Band gaps of crystals that contain tin

Calculations with PBE, performed in FLEUR MaX-R8.1, provide the band gaps of the 6 crystals that contain tin gathered in the following table. The structures used here had previously been relaxed with PBEsol. The column for mean atomic mass is derived from the chemical formula rather than from the calculations. Band gaps calculated with PBE are usually smaller than measured ones.

<table>
<tr><th>crystal</th><th>structure</th><th>band gap (eV)</th><th>mean atomic mass (u)</th></tr>
<tr><td>TiZnCdSnO6</td><td>R3</td><td>2.44</td><td>44.0</td></tr>
<tr><td>Ag2SnCl6</td><td>Fm-3m</td><td>1.55</td><td>60.8</td></tr>
<tr><td>TlSnF3</td><td>cubic perovskite</td><td>0.38</td><td>76.0</td></tr>
<tr><td>ZnSn4Se5</td><td>I4/mmm</td><td>0.00</td><td>93.5</td></tr>
<tr><td>Cu3Ag3Sn2</td><td>Pm</td><td>0.00</td><td>94.0</td></tr>
<tr><td>SnPbTe2</td><td>P4/nmm</td><td>0.27</td><td>145.3</td></tr>
</table>

On the whole, the mean atomic mass is lower where the band gap is larger, although the trend is not strict. Not every pair follows this pattern. Although SnPbTe2 has a larger band gap than ZnSn4Se5, 0.27 eV versus 0.00 eV, its mean atomic mass of 145.3 u is higher than that of ZnSn4Se5, which is 93.5 u.